The table lists transverse speed of sound and elastic constant C13 for 9 crystals of two elements. I calculated every value with PET-OMat-S, running UPET 0.3.1.

```
crystal  structure  transverse speed of sound (km/s)  C13 (GPa)
HgPt        P4/mmm                             1.357      123.9
RuW         P4/mmm                             2.811      234.3
TiAs     NiAs type                             3.057      108.3
SiPb3       P6_3mc                             0.793       32.2
HfN      NiAs type                             3.256      117.7
AlCu     NiAs type                             2.590       56.4
HgTe      wurtzite                             1.341       18.1
WN       NiAs type                             2.841      316.0
MgCd3        P-6m2                             1.042       36.1
```

Looking at elastic constant C13, WN comes out highest at 316.0 GPa and HgTe lowest at 18.1 GPa. Where the elastic constant C13 is higher, the transverse speed of sound tends to be higher too. HgPt and TiAs go the other way. The elastic constant C13 is 123.9 GPa for HgPt and 108.3 GPa for TiAs, so higher for HgPt, but the transverse speed of sound of HgPt is lower, 1.357 km/s against 3.057 km/s. RuW and HfN are another exception: RuW has the higher elastic constant C13 (234.3 GPa against 117.7 GPa), yet its transverse speed of sound is lower than that of HfN (2.811 km/s against 3.256 km/s).